Table of minimum direct gaps for crystals of two elements

The following table gathers 9 crystals of two elements, together with their minimum direct gaps as calculated at the AM05 level in Quantum ESPRESSO. The structures entering these calculations come from an earlier relaxation with PBE. Unlike the other columns, the mean atomic mass was not calculated but simply follows from the formula of each crystal.

| crystal | structure | minimum direct gap (eV) | mean atomic mass (u) |
|---|---|---|---|
| LaF3 | Pnma | 6.65 | 49 |
| ScF3 | Pnma | 5.77 | 25 |
| Y2O3 | P-3m1 | 4.36 | 45 |
| Lu2O3 | P-3m1 | 4.03 | 80 |
| HfO2 | rutile | 3.92 | 70 |
| ZnO | rock salt | 1.93 | 41 |
| Si5Ge | P3m1 | 1.28 | 36 |
| WO3 | P4/ncc | 0.73 | 58 |
| SiGe | Pmma | 0.40 | 50 |

The minimum direct gap is largest for LaF3, at 6.65 eV, and smallest for SiGe, at 0.40 eV. Knowing the mean atomic mass of a crystal here tells you little about its minimum direct gap, since the two show no clear connection.